# Table of distance to the site's neighbours and change in volume per atom for point defects in crystals that contain germanium

Using MACE with MACE-MPA-0, I obtained distance to the site's neighbours and change in volume per atom for 13 point defects in crystals that contain germanium. These are listed in the table.

<table>
<tr><th>crystal</th><th>crystal structure</th><th>defect</th><th>mean distance to neighbours (Å)</th><th>change in volume (%)</th></tr>
<tr><td>Si5GeC4</td><td>Imm2</td><td>12.5% B</td><td>1.963</td><td>1.51</td></tr>
<tr><td>Si3Ge5Sn2</td><td>R3m</td><td>B-doped, cell of 30 atoms</td><td>2.172</td><td>-2.53</td></tr>
<tr><td>Si5Ge7</td><td>P3m1</td><td>3.57% As</td><td>2.484</td><td>-0.21</td></tr>
<tr><td>GeNi2O4</td><td>spinel</td><td>Br-doped, cell of 28 atoms</td><td>2.268</td><td>6.18</td></tr>
<tr><td>Pt8Si7Ge</td><td>Pm</td><td>7.14% As</td><td>2.707</td><td>0.96</td></tr>
<tr><td>GePb2C</td><td>P-4m2</td><td>25% P</td><td>2.677</td><td>-1.42</td></tr>
<tr><td>Zr2HfGeO8</td><td>I-4</td><td>N-doped, cell of 24 atoms</td><td>2.133</td><td>0.99</td></tr>
<tr><td>Si7Ge</td><td>P-43m</td><td>Al-doped, cell of 32 atoms</td><td>2.459</td><td>0.98</td></tr>
<tr><td>Be2SiGeAs4</td><td>I-4</td><td>Sb-doped, cell of 40 atoms</td><td>2.624</td><td>1.55</td></tr>
<tr><td>Fe6Ge2B</td><td>P-62m</td><td>Pb-doped, cell of 27 atoms</td><td>2.644</td><td>4.62</td></tr>
<tr><td>Si2GeC</td><td>Pmm2</td><td>Co-doped, cell of 32 atoms</td><td>2.316</td><td>-4.37</td></tr>
<tr><td>Si3Ge2Sn</td><td>P3m1</td><td>In-doped, cell of 24 atoms</td><td>2.593</td><td>0.14</td></tr>
<tr><td>Co4Si3Ge</td><td>R3</td><td>Cu-doped, cell of 32 atoms</td><td>2.586</td><td>0.75</td></tr>
</table>

I find the largest distance to the site's neighbours for Pt8Si7Ge with 7.14% As (2.707 Å) and the smallest for Si5GeC4 with 12.5% B (1.963 Å). No clear connection between the distance to the site's neighbours and the change in volume per atom shows up in these results.